## Tungsten-doped crystals: distance to the site's neighbours, density of states near the Fermi level and substitution energy

For 7 tungsten-doped crystals, the table gives the distance to the site's neighbours, density of states near the Fermi level and substitution energy as calculated with r2SCAN in VASP.

| crystal | crystal structure | defect | mean distance to neighbours (Å) | DOS within 0.4 eV of the Fermi level (states/eV per atom) | substitution energy (eV) |
|---|---|---|---|---|---|
| Ta2NbN3 | P-6 | W-doped, cell of 36 atoms | 2.15 | 0.165 | 2.7 |
| TiB2 | P6/mmm | W-doped, cell of 24 atoms | 2.39 | 0.200 | 2.4 |
| TaB2 | P6/mmm | W-doped, cell of 24 atoms | 2.43 | 0.299 | 1.9 |
| ZrAl | WC type | W-doped, cell of 36 atoms | 2.94 | 0.914 | 0.6 |
| Nb3B2 | P4/mbm | W-doped, cell of 30 atoms | 2.45 | 0.278 | 0.6 |
| Ta2NbIr | Heusler | W-doped, cell of 32 atoms | 2.78 | 0.474 | 0.4 |
| Pd | fcc | W-doped, cell of 27 atoms | 2.72 | 1.364 | -1.3 |

For the distance to the site's neighbours, the extremes are W-doped ZrAl at 2.94 Å and W-doped Ta2NbN3 at 2.15 Å. On the whole, the distance to the site's neighbours is larger where the density of states near the Fermi level is higher. The tendency does not hold for W-doped TaB2 and W-doped Nb3B2: W-doped TaB2 has the higher density of states near the Fermi level, 0.299 states/eV per atom against 0.278 states/eV per atom, but a smaller distance to the site's neighbours, 2.43 Å against 2.45 Å. For the defect energies, atoms are taken from or given to the pure elements, and the defects carry no charge.